**Electron affinity, ionisation energy and band gap for films that contain nitrogen**

For 11 films that contain nitrogen, the table lists electron affinity, ionisation energy and band gap as calculated at the PBE0@PBE level in GPAW. The geometries come from a prior relaxation with PBEsol.

| crystal | crystal structure | film | electron affinity (eV) | ionisation energy (eV) | band gap (eV) |
|---|---|---|---|---|---|
| YAlN2(11-20) | P3m1 | 8.6 Å | 1.477 | 5.0 | 3.541 |
| Al4N3F3(100) | C2 | 8.1 Å | 2.562 | 6.1 | 3.529 |
| Y2Si3N4O3(100) | P-42_1m | 3.8 Å | 1.699 | 6.3 | 4.613 |
| AlBN2(11-20) | – | 9 Å, Al at the surface | 1.739 | 6.4 | 4.646 |
| InAlN2(110) | I-42d | 10.0 Å | 3.743 | 6.5 | 2.796 |
| AlGaB2N4(010) | Cm | 7.1 Å | 2.424 | 6.5 | 4.116 |
| MgSiN2(010) | Pna2_1 | 6.5 Å | 2.035 | 6.7 | 4.678 |
| GaN(110) | – | 11 Å, Ga at the surface | 3.528 | 7.0 | 3.479 |
| GaAl3N4(11-20) | P3m1 | 6.3 Å | 2.615 | 7.1 | 4.494 |
| BN(110) | zinc blende | 7.6 Å | 3.248 | 7.9 | 4.633 |
| SiGeN2O(100) | P2_1 | 14.4 Å | 2.982 | 8.2 | 5.183 |

- I find the largest value of electron affinity for InAlN2(110), 3.743 eV, and the smallest for YAlN2(11-20), 1.477 eV.
- Where the electron affinity is larger, the ionisation energy tends to be higher too.
- InAlN2(110) and GaAl3N4(11-20) go against this: InAlN2(110) has the larger electron affinity of the two (3.743 eV against 2.615 eV), yet its ionisation energy is lower (6.5 eV against 7.1 eV).
- There is a further exception in my results. For Al4N3F3(100) I obtain an electron affinity of 2.562 eV and an ionisation energy of 6.1 eV, whereas for AlBN2(11-20) the values are 1.739 eV and 6.4 eV. So Al4N3F3(100) has the larger electron affinity, yet its ionisation energy is lower than that of AlBN2(11-20).